### Calculated values of volume per atom and formation energy: crystals that contain antimony

This entry collects volume per atom and formation energy for 16 crystals that contain antimony. The values come from PBEsol calculations carried out in VASP. Whether each of these crystals can actually be made is not settled by such calculations. Some are known only on paper.

\begin{tabular}{lrrr}
\hline
crystal & structure & volume per atom (Å³) & formation energy (eV/atom) \\
\hline
LaSbTe & P4/nmm & 30.05 & -1.29 \\
Ta3SbSe10 & Pmm2 & 29.74 & -0.23 \\
GaIn3Sb3N & Amm2 & 27.47 & 0.09 \\
Ga6InSb5P2 & R3m & 26.88 & -0.11 \\
GaSbAs2 & Pm & 26.78 & 0.02 \\
PbSbS2 & P6\_3/mmc & 26.35 & -0.10 \\
AlGa7Sb4As4 & P3m1 & 25.69 & -0.17 \\
Al2InBSb2As2 & Pmm2 & 24.29 & 0.04 \\
TaSb2 & I4/mcm & 21.57 & -0.12 \\
Ca3Ag3SbAsP & P-6 & 21.22 & -0.76 \\
AgAu3Sb & P2/m & 20.20 & 0.04 \\
Au12Bi3Sb & Fmm2 & 20.02 & 0.01 \\
Ag5Au3Sb4 & Pmm2 & 19.68 & 0.05 \\
Ga5SbAs2N2 & P1 & 18.14 & -0.19 \\
V2AuSbO7 & C2 & 14.78 & -1.78 \\
Li4YSbO6 & C2 & 10.23 & -2.32 \\
\hline
\end{tabular}

Of the crystals listed, LaSbTe has the largest volume per atom (30.05 Å³) and Li4YSbO6 the smallest (10.23 Å³). Within this set, the volume per atom and the formation energy vary largely independently of each other.